**Films that contain mercury: surface energy and mean nearest-neighbour distance**

The table below lists the surface energy and mean nearest-neighbour distance of 10 films that contain mercury, calculated with SevenNet-l3i5 in SevenNet.

| crystal | crystal structure | film | surface energy (J/m²) | mean nearest-neighbour distance (Å) |
|---|---|---|---|---|
| Ni2HgSi(110) | P4/mmm | 12.1 Å | 0.53 | 2.4386 |
| ZnHg2Se2S(010) | Cm | 6.3 Å | 0.22 | 2.4564 |
| ZnHgO2(110) | Cmmm | 6.1 Å | 0.20 | 1.9953 |
| CdHgS2(11-20) | P3m1 | 4.2 Å | 0.17 | 2.4787 |
| MgHgTeSe(11-20) | R3m | 4.4 Å | 0.16 | 2.6191 |
| MgHg2Te3(100) | I-4m2 | 6.9 Å | 0.16 | 2.8065 |
| Hg3TeSe2(010) | Imm2 | 13.6 Å | 0.14 | 2.6840 |
| HgZnTe2(11-20) | P3m1 | 9.0 Å | 0.08 | 2.6890 |
| CdHg4Te5(100) | I-4m2 | 4.7 Å | 0.07 | 2.7884 |
| CdHgTeS(11-20) | P3m1 | 4.4 Å | 0.06 | 2.5589 |

The surface energy and the mean nearest-neighbour distance tend to run in opposite directions: where the surface energy is higher, the mean nearest-neighbour distance is usually smaller. Compare MgHg2Te3(100) and CdHgTeS(11-20): the surface energy is 0.16 J/m² for MgHg2Te3(100) and 0.06 J/m² for CdHgTeS(11-20), so MgHg2Te3(100) has the higher surface energy. Its mean nearest-neighbour distance, however, is larger: 2.8065 Å against 2.5589 Å.

The surface energy is highest for Ni2HgSi(110) and lowest for CdHgTeS(11-20), at 0.53 J/m² and 0.06 J/m² respectively. Averaged over the 6 crystals that contain tellurium, the surface energy is 0.11 J/m², compared with 0.28 J/m² for the remaining crystals.